Table of band gap and effective hole mass for crystals that contain lithium

The following table holds calculated band gap and effective hole mass for 11 crystals that contain lithium. The calculations used PBE and were run in VASP. The geometries come from an earlier relaxation with PBEsol. Unlike the other columns, the mean atomic mass is taken from the formula, not from the calculations.

| crystal | band gap (eV) | hole mass (mₑ) | mean atomic mass (u) |
|---|---|---|---|
| NaLi3S6 (Cm) | 1.0 | 1.556 | 23.62 |
| NaLiS3 (Cmc2_1) | 1.0 | 1.385 | 25.22 |
| Na3LiS4 (P-6m2) | 1.2 | 0.849 | 25.52 |
| Li2S3 (Cmc2_1) | 1.5 | 1.175 | 22.01 |
| LiLa4AuO8 (Cmmm) | 1.8 | 4.063 | 63.40 |
| Li4HN (I4_1/a) | 2.0 | 2.511 | 7.13 |
| SrLi4Se2I2 (P4/mmm) | 2.1 | 0.690 | 58.57 |
| Li2CdGeS4 (Pmn2_1) | 2.4 | 0.812 | 40.90 |
| KLi3Tl2I3Br3 (Cm) | 2.6 | 0.856 | 90.76 |
| NaLiTa2O6 (R32) | 3.0 | 2.333 | 48.78 |
| LiAsP3HO10 (C2) | 4.5 | 1.216 | 20.99 |

With 4.063 mₑ, LiLa4AuO8 has the largest effective hole mass of all, while the effective hole mass of SrLi4Se2I2, 0.690 mₑ, is the smallest in the table. Knowing the mean atomic mass of a crystal here says little about its effective hole mass.